The table below lists the substitution energy and change in volume per atom of 7 lithium-doped crystals that contain oxygen, all calculated with MACE-MPA-0+D3(BJ) in MACE 0.3.16.

```
crystal    crystal structure                      defect  substitution energy (eV)  change in volume (%)
Mg4GeSnO8               P3m1  Li-doped, cell of 28 atoms                     3.256                   1.7
MgZn2O3                 P3m1  Li-doped, cell of 36 atoms                     2.336                  -0.4
ZnBeO2                  P3m1  Li-doped, cell of 36 atoms                    -0.914                  -0.9
Zn4SiSnO8                I-4  Li-doped, cell of 28 atoms                    -0.246                  -1.0
Na6S5O                    P3  Li-doped, cell of 36 atoms                    -0.061                  -1.7
Na3ClO                 Pm-3m  Li-doped, cell of 40 atoms                    -0.482                  -2.0
Cu3AgO2                 R-3m  Li-doped, cell of 24 atoms                    -2.572                  -2.1
```

On the whole, the change in volume per atom and the substitution energy go up together: a larger change in volume per atom tends to come with a higher substitution energy. Li-doped ZnBeO2 and Li-doped Na6S5O do not follow this. The change in volume per atom of Li-doped ZnBeO2 is larger (-0.9 % versus -1.7 %), but its substitution energy of -0.914 eV is lower than the -0.061 eV of Li-doped Na6S5O. In terms of substitution energy, Li-doped Cu3AgO2 sits at the low end with -2.572 eV and Li-doped Mg4GeSnO8 at the high end with 3.256 eV.